# Calculated values: minimum direct gap and maximum zone-centre phonon frequency without LO shift of crystals that contain oxygen

The table lists the calculated minimum direct gap and maximum zone-centre phonon frequency without LO shift of 9 crystals that contain oxygen, obtained with r2SCAN+D3(BJ) in the unnamed code.

```
crystal           minimum direct gap (eV)  max. phonon at Γ, no LO shift (cm⁻¹)
La2O3 (P-3m1)                        4.35                                 445.4
TiO2 (I4_1/amd)                      2.88                                 636.5
ZrO2 (P4_2/nmc)                      4.72                                 656.2
InGaZnO4 (R3m)                       1.80                                 656.4
Ca2SiO4 (I4/mmm)                     5.72                                 760.1
GeO2 (rutile)                        2.60                                 864.2
CaCdC2O6 (R-3)                       5.11                                1428.3
CaMgC2O6 (R-3)                       6.26                                1458.8
H2C11OF4 (P-1)                       2.15                                3225.7
```

The minimum direct gap ranges from 1.80 eV for InGaZnO4 to 6.26 eV for CaMgC2O6. Across the table, the maximum zone-centre phonon frequency without LO shift gives no clear indication of the minimum direct gap.